# Computed distance to the site's neighbours and change in volume per atom in point defects in crystals that contain sulfur

Each of the 19 point defects in crystals that contain sulfur below was calculated with SevenNet-0 in SevenNet 0.13.0, and the table gives the resulting distance to the site's neighbours and change in volume per atom.

```
crystal    crystal structure                                                                defect  mean distance to neighbours (Å)  change in volume (%)
Pb2SeS                  R-3m                                             I-doped, cell of 28 atoms                           3.3384                   2.4
MgCdSeS                 Pmm2                                            Sb-doped, cell of 24 atoms                           2.7770                   2.4
InTlP2S7                  C2                                                                25% Ge                           2.2433                   2.4
MnCu2SnS4              I-42m                                                              12.5% Mg                           2.4413                   2.2
NiSbS                  P2_13                                                                25% Pb                           2.7476                   1.9
FeCu2GeS4              I-42m                                            Sb-doped, cell of 32 atoms                           2.5519                   1.9
Cu3PS4                Pmn2_1                                            Sb-doped, cell of 64 atoms                           2.4417                   1.6
CdS2                    Pa-3                                                              6.25% Cl                           2.6861                   1.5
ZnS                      R3m                                            Se-doped, cell of 32 atoms                           2.4363                   1.0
Mg8Se5S3                 R3m                                                              11.1% As                           2.5960                   1.0
Cd3TeSeS                P3m1  Sb-doped, −1.5% biaxial strain in the (0001) plane, cell of 24 atoms                           2.7466                   0.2
CdSnS3                   R-3                                            In-doped, cell of 30 atoms                           2.5593                   0.1
MgPbSeS                  R3m                                                                25% Cl                           2.9891                  −0.4
In2S3                   R-3c                                            Ag-doped, cell of 40 atoms                           2.6833                  −0.5
KS                     P-62m                                             N-doped, cell of 36 atoms                           1.6973                  −0.7
CdS                 wurtzite  Al-doped, −0.8% biaxial strain in the (0001) plane, cell of 36 atoms                           2.3088                  −0.8
Mg3Se2S                P-3m1                                                              8.33% Al                           2.6441                  −0.9
Pb6Se5S                 P2/m                                                              8.33% In                           2.9279                  −1.2
In2CuS4               spinel                                            Ge-doped, cell of 28 atoms                           2.4607                  −1.7
```

Compare Sb-doped FeCu2GeS4 and In-doped CdSnS3. Their distances to the site's neighbours nearly match (2.5519 Å against 2.5593 Å), while their changes in volume per atom are clearly apart (1.9 % against 0.1 %). Knowing the distance to the site's neighbours of a crystal in this set says little about its change in volume per atom.